**Calculated transverse speed of sound, volume per atom, longitudinal speed of sound and elastic constant C12 for a set of crystals of space group P-31m**

For each of 10 crystals of space group P-31m, we calculated the transverse speed of sound, volume per atom, longitudinal speed of sound and elastic constant C12 with PET-OMat-S, using UPET.

```
crystal,transverse speed of sound (km/s),volume per atom (Å³),longitudinal speed of sound (km/s),C12 (GPa)
Pd2Pt7,1.468,15.521,3.87,198.01
CdBi2O6,2.109,14.941,4.18,101.50
SrPt2O6,2.170,14.608,4.32,100.42
SrPd2O6,2.519,14.296,5.04,89.44
Pd2Ir7,2.720,14.653,4.95,194.61
Mn2Ir7,2.981,14.126,4.89,122.38
Zr10Ge7,3.059,19.666,5.37,76.94
CaCo2O6,3.182,11.523,6.18,93.53
In2MoO6,3.655,12.218,6.74,130.99
Ti2N,4.579,12.298,8.14,117.75
```

CaCo2O6 and Zr10Ge7 mark the lower and upper limits of the volume per atom, with 11.523 Å³ and 19.666 Å³ respectively. In this set, a higher transverse speed of sound generally comes with a smaller volume per atom, although the relation is not strict. Compare Zr10Ge7 and SrPt2O6. The transverse speed of sound of Zr10Ge7 (3.059 km/s) is higher than that of SrPt2O6 (2.170 km/s), but the volume per atom of Zr10Ge7 (19.666 Å³) is larger than that of SrPt2O6 (14.608 Å³).